The bulk modulus, density, volume per atom and elastic constant C33 of 13 crystals of space group P-6m2 were calculated with PBEsol in VASP and are gathered in the table that follows.

```
crystal,bulk modulus (GPa),density (g/cm³),volume per atom (Å³),C33 (GPa)
Ir3Ru3W2,370.6,18.40,14.072,746.76
Nb2Mo3N5,360.7,8.85,10.206,767.13
V2W3C5,359.8,12.03,9.851,864.34
NiRu3,307.0,11.79,12.738,560.10
Al3Ru3W2,233.2,10.92,14.288,425.71
Ni7Si4,207.2,7.08,11.149,340.82
Ni2AsP,170.0,7.13,13.005,264.61
TiNbAlC,169.0,5.37,13.908,289.95
VSnH,134.6,7.66,12.338,191.74
MgZnNF,119.4,4.28,11.896,226.41
Al3Pt,112.6,7.33,15.628,207.08
Al3Rh,111.4,5.04,15.136,237.90
RbGe2AsBr2,36.1,4.73,27.251,73.04
```

On the whole, the elastic constant C33 follows the bulk modulus. Where the bulk modulus is higher, the elastic constant C33 is usually higher too. Compare VSnH with Al3Rh. The former has the higher bulk modulus, 134.6 GPa against 111.4 GPa, but its elastic constant C33 is lower, 191.74 GPa against 237.90 GPa.